### Data on change in volume per atom and distance to the site's neighbours for germanium-doped crystals

Calculations with PBEsol in the unnamed code give the change in volume per atom and distance to the site's neighbours of 15 germanium-doped crystals, collected in the table.

| crystal | crystal structure | defect | change in volume (%) | mean distance to neighbours (Å) |
|---|---|---|---|---|
| NbInO4 | P2/c | Ge-doped, cell of 24 atoms | −2.43 | 2.0440 |
| LaGaSe2O | Pca2_1 | Ge-doped, cell of 40 atoms | 0.05 | 2.5220 |
| HgTe | zinc blende | Ge-doped, cell of 54 atoms | −0.97 | 2.5474 |
| Ga2S3 | P6_1 | Ge-doped, cell of 30 atoms | 0.92 | 2.4040 |
| Cu2ZnSnSe4 | I-4 | Ge-doped, cell of 32 atoms | 3.45 | 2.6807 |
| ZnSnP2 | I-42d | Ge-doped, cell of 40 atoms | −1.20 | 2.3588 |
| YSc3InN5 | I4mm | Ge-doped, cell of 50 atoms | 2.92 | 2.5226 |
| FePI | Pmn2_1 | Ge-doped, cell of 24 atoms | 1.39 | 2.4123 |
| GaMo2C | P6_3/mmc | Ge-doped, cell of 32 atoms | 0.10 | 2.8705 |
| SrCuP | P6_3/mmc | Ge-doped, cell of 24 atoms | 1.60 | 2.4067 |
| InBiO3 | R3c | Ge-doped, cell of 40 atoms | −0.70 | 2.2410 |
| ZnTe | zinc blende | Ge-doped, cell of 32 atoms | −1.36 | 2.4263 |
| Al3GaSb2AsP | Pm | Ge-doped, cell of 32 atoms | −1.44 | 2.4646 |
| GaN | I-4m2 | Ge-doped, −2.4% biaxial strain in the (001) plane, cell of 32 atoms | 3.54 | 2.2506 |
| GaAgO2 | Pna2_1 | Ge-doped, cell of 32 atoms | 0.73 | 1.7767 |

The change in volume per atom and the distance to the site's neighbours show no clear relation in this table. With 3.54 %, Ge-doped GaN shows the largest change in volume per atom. Ge-doped NbInO4 shows the smallest, with −2.43 %.